The electronic permittivity and bulk modulus of crystals of space group C2/m

We look at 10 crystals of space group C2/m in this table. The columns hold the electronic permittivity and bulk modulus. Every value was calculated with VASP using PBEsol. Not all of these crystals may be possible to make. Calculations of this kind do not show it, and some exist only on paper.

| crystal | electronic relative permittivity | bulk modulus (GPa) |
|---|---|---|
| Na3Sc2InS6 | 6.29 | 54.0 |
| Ba2Ag2O3 | 4.69 | 50.3 |
| Zn2GeSnO6 | 4.42 | 127.1 |
| LiNbO3 | 4.38 | 81.8 |
| Sr2PtSeO6 | 4.09 | 64.4 |
| Sc2Al2InN5 | 7.88 | 209.6 |
| Zn3Si2GeN6 | 7.31 | 237.4 |
| Sr2SiCN4 | 4.02 | 43.3 |
| ScGa2Cu3O6 | 6.05 | 157.9 |
| Sc2AlIn3N6 | 8.80 | 199.0 |

A rough rule holds in this set. A higher bulk modulus tends to come with a higher electronic permittivity. Treat it as a tendency only. Not every pair follows the trend. For Zn2GeSnO6 the bulk modulus is 127.1 GPa and the electronic permittivity is 4.42. For Na3Sc2InS6 they are 54.0 GPa and 6.29. So Zn2GeSnO6 has the higher bulk modulus, but its electronic permittivity is lower. LiNbO3 and Ba2Ag2O3 likewise go against the tendency. With 81.8 GPa, LiNbO3 has a higher bulk modulus than Ba2Ag2O3, which has 50.3 GPa. But the electronic permittivity of LiNbO3 is lower: 4.38, compared with 4.69 for Ba2Ag2O3. Which crystal has the highest bulk modulus? It is Zn3Si2GeN6, at 237.4 GPa. The lowest belongs to Sr2SiCN4, at 43.3 GPa.